The table below lists the elastic constant C33, elastic constant C12 and Young's modulus of 16 crystals of space group P6_3/mmc, as calculated with PET-OMAD-S in UPET. Unlike the other columns, the mean atomic mass comes from the formula of each crystal rather than from the calculations.

| crystal | C33 (GPa) | C12 (GPa) | Young's modulus (GPa) | mean atomic mass (u) |
|---|---|---|---|---|
| NbMoN2 | 697.93 | 180.7 | 519 | 54 |
| RuMoN2 | 612.99 | 235.6 | 280 | 56 |
| ScOs2 | 313.56 | 191.2 | 183 | 142 |
| Sc2Ge | 164.06 | 78.3 | 110 | 54 |
| SrAl2P2 | 120.16 | 37.7 | 110 | 41 |
| LiZn3 | 139.80 | 59.5 | 90 | 51 |
| CuScO2 | 378.64 | 77.7 | 85 | 35 |
| Li3P | 109.70 | 21.9 | 80 | 13 |
| SiSn | 109.72 | 44.1 | 73 | 73 |
| GaInS3 | 130.38 | 79.2 | 68 | 56 |
| GaInSe3 | 97.69 | 68.7 | 44 | 84 |
| BaNbS3 | 146.37 | 32.7 | 44 | 65 |
| BaTaTe3 | 95.63 | 36.0 | 38 | 140 |
| Na3P | 59.72 | 20.4 | 37 | 25 |
| SrMg2 | 44.44 | 17.0 | 32 | 45 |
| K3P | 33.02 | 13.3 | 17 | 37 |

Looking at the elastic constant C12 column, RuMoN2 stands at the top with 235.6 GPa, whereas K3P, at 13.3 GPa, has the lowest elastic constant C12 of the table. Across the table, crystals with a higher elastic constant C33 mostly have a higher elastic constant C12 as well, although the link is not strict.

The tendency does not hold for BaNbS3 and GaInSe3. Here the crystal with the higher elastic constant C33 is BaNbS3 (146.37 GPa against 97.69 GPa), but the elastic constant C12 of BaNbS3 (32.7 GPa) is lower than that of GaInSe3 (68.7 GPa). The 4 crystals that contain phosphorus have a mean elastic constant C12 of 23.3 GPa, while the remaining crystals average 91.7 GPa.